### Calculated formation energy, mean nearest-neighbour distance and density of crystals of four elements

The following table gives formation energy, mean nearest-neighbour distance and density for 9 crystals of four elements. The values were obtained with PBE, as implemented in VASP. The mean atomic mass is derived from the composition and does not depend on the calculations.

```
crystal      structure  formation energy (eV/atom)  mean nearest-neighbour distance (Å)  density (g/cm³)  mean atomic mass (u)
CoNiIr2Ru4      P4/mmm                      0.0790                                 2.63             14.2                113.29
Al2CoPtRu2        P4mm                     -0.3906                                 2.55             10.4                 85.02
Al6Co2AgIr3      P-3m1                     -0.6540                                 2.54              9.8                 80.36
Nb2Mo2CN3         P3m1                     -0.6273                                 2.20              8.4                 53.97
Ba2TiWO6        P4/mmm                     -2.7767                                 2.18              7.5                 60.24
Cd4Hg2Se3S3      P-3m1                     -0.2926                                 2.79              7.3                 98.66
SiGe3Sn4O16       Pmm2                     -1.6842                                 1.90              6.1                 40.70
Cs2RbSn3Br9      P-3m1                     -1.3066                                 3.18              3.9                 95.10
Li2TaNbS6       Pmc2_1                     -1.0382                                 2.41              3.8                 48.01
```

Of the crystals listed, CoNiIr2Ru4 has the highest formation energy (0.0790 eV/atom) and Ba2TiWO6 the lowest (-2.7767 eV/atom). Crystals with a higher formation energy mostly have a higher mean atomic mass as well. Nb2Mo2CN3 does not follow this tendency: its formation energy is higher than that of Cs2RbSn3Br9 (-0.6273 eV/atom compared with -1.3066 eV/atom), yet its mean atomic mass is lower (53.97 u compared with 95.10 u). Crystals that contain cobalt, 3 in this table, reach a mean formation energy of -0.3219 eV/atom. The remaining crystals have a mean of -1.2876 eV/atom. Some of these crystals exist only on paper, and calculations of this kind do not show which of them can be made.